Calculated band gap on the k-point mesh and maximum atomic spin moment of crystals that contain vanadium

Calculated values of the band gap on the k-point mesh and maximum atomic spin moment follow for 11 crystals that contain vanadium. The method is r2SCAN, and the program is VASP 6.6.1. The structures used here are those relaxed with PBE+U. Zero stands for any gap under 0.1 eV.

| crystal | structure | gap on the k-point mesh (eV) | max. spin moment of an atom (μB) |
|---|---|---|---|
| VMn2PO7 | Cm | 1.1 | 4.5 |
| V4Ni3AgO12 | C2/m | 0.0 | 1.6 |
| VAuF6 | P4_2/mcm | 1.0 | 0.0 |
| TiVNi2O6 | R3 | 0.0 | 1.6 |
| Sr2NbVO7 | Cmc2_1 | 2.0 | 0.0 |
| Lu3VO7 | C222_1 | 1.6 | 0.0 |
| Cs3RbV2F12 | P-4m2 | 0.8 | 1.0 |
| LiV2GaO7 | C2 | 2.9 | 0.0 |
| Ba3VRh2O9 | P6_3/mmc | 0.0 | 0.3 |
| BaVF7 | P2_1/m | 2.5 | 0.0 |
| Sr2VMnO5 | Ima2 | 0.0 | 4.2 |

Crystals with a larger maximum atomic spin moment mostly have a smaller band gap on the k-point mesh. Compare VMn2PO7 with Ba3VRh2O9: the maximum atomic spin moment is 4.5 μB and 0.3 μB, so VMn2PO7 has the larger maximum atomic spin moment. The band gap on the k-point mesh of VMn2PO7 (1.1 eV) is nevertheless larger than that of Ba3VRh2O9 (0.0 eV).